The band gap and mean nearest-neighbour distance of crystals that contain gallium, as calculated

Here are 7 crystals that contain gallium with their band gap and mean nearest-neighbour distance, calculated with TM using VASP 6.6.1. Keep in mind that the mean atomic mass comes from the formula, not from the calculations.

<table>
<tr><th>crystal</th><th>mean atomic mass (u)</th><th>band gap (eV)</th><th>mean nearest-neighbour distance (Å)</th></tr>
<tr><td>VGaO4 (Cmcm)</td><td>31</td><td>3.1</td><td>1.7642</td></tr>
<tr><td>Mg2GaAgTe4 (I-42m)</td><td>92</td><td>1.6</td><td>2.6793</td></tr>
<tr><td>GaCuSe2 (I-42d)</td><td>73</td><td>0.4</td><td>2.4017</td></tr>
<tr><td>AlGaRu (Fdd2)</td><td>66</td><td>0.2</td><td>2.5622</td></tr>
<tr><td>GaBi (zinc blende)</td><td>139</td><td>0.0</td><td>2.7342</td></tr>
<tr><td>Sr3Ga2S6 (I4/mmm)</td><td>54</td><td>0.0</td><td>2.5112</td></tr>
<tr><td>Sr3Ga2Se6 (I4/mmm)</td><td>80</td><td>0.0</td><td>2.6360</td></tr>
</table>

There is a tendency for a higher mean atomic mass to come with a larger mean nearest-neighbour distance. GaCuSe2 doesn't follow this. Its mean atomic mass is higher than that of AlGaRu (73 u against 66 u), yet its mean nearest-neighbour distance, 2.4017 Å, is smaller than the 2.5622 Å of AlGaRu. GaBi has the largest mean nearest-neighbour distance in the table, at 2.7342 Å, and VGaO4 the smallest, at 1.7642 Å.